# Crystals of space group Pnma: entropy at 298 K and mean nearest-neighbour distance

For 13 crystals of space group Pnma, the entropy at 298 K and mean nearest-neighbour distance given below were calculated with PET-OMAD-S, using UPET.

| crystal | entropy at 298 K (J/(K·mol of atoms)) | mean nearest-neighbour distance (Å) |
|---|---|---|
| TiB | 14.04 | 2.069 |
| CoB | 14.58 | 1.949 |
| NiB | 17.27 | 1.944 |
| BaH2 | 19.58 | 2.633 |
| ZrSi | 24.38 | 2.588 |
| ZrMoSi | 25.19 | 2.582 |
| TiPdSi | 25.65 | 2.471 |
| HfFeSi | 27.24 | 2.439 |
| TaPdSi | 30.34 | 2.484 |
| Ca2Si | 32.47 | 2.998 |
| TaPtSi | 33.02 | 2.464 |
| LaSi | 35.30 | 2.804 |
| Ba2Si | 47.05 | 3.287 |

The largest and smallest values of the mean nearest-neighbour distance are those of Ba2Si (3.287 Å) and NiB (1.944 Å). A larger mean nearest-neighbour distance tends to accompany a higher entropy at 298 K, though not in every case. BaH2 and TaPtSi are one exception. BaH2 has the larger mean nearest-neighbour distance of the two, 2.633 Å compared with 2.464 Å, while its entropy at 298 K, 19.58 J/(K·mol of atoms), is lower than that of TaPtSi, 33.02 J/(K·mol of atoms). The tendency is also not followed by ZrSi relative to HfFeSi: with a larger mean nearest-neighbour distance (2.588 Å as opposed to 2.439 Å), ZrSi has a lower entropy at 298 K (24.38 J/(K·mol of atoms) as opposed to 27.24 J/(K·mol of atoms)).